### Computed basal-plane product of resistivity and mean free path, Drude plasma energy and formation energy for a set of crystals of space group P-3m1

Here we look at 6 crystals of space group P-3m1. Their basal-plane product of resistivity and mean free path, Drude plasma energy and formation energy, as listed below, are results of calculations with PBE, performed in GPAW. The column of mean atomic masses requires no calculation of this kind, since it is determined by the formula alone.

| crystal | mean atomic mass (u) | basal-plane product of resistivity and mean free path (×10⁻¹⁶ Ω m²) | Drude plasma energy (eV) | formation energy (eV/atom) |
|---|---|---|---|---|
| TaMoC2 | 75 | 8.7 | 4.916 | -0.108 |
| SrAl2Ga2 | 56 | 14.1 | 4.588 | -0.173 |
| SrAl2Si2 | 40 | 67.9 | 1.643 | -0.300 |
| SrAl2Ge2 | 57 | 74.1 | 1.572 | -0.388 |
| HfTaC2 | 96 | 12.7 | 4.897 | -0.398 |
| Al3RhIr2 | 95 | 19.6 | 4.559 | -0.955 |

If we sort the crystals by Drude plasma energy, we obtain exactly the reverse of their order by basal-plane product of resistivity and mean free path, without exception.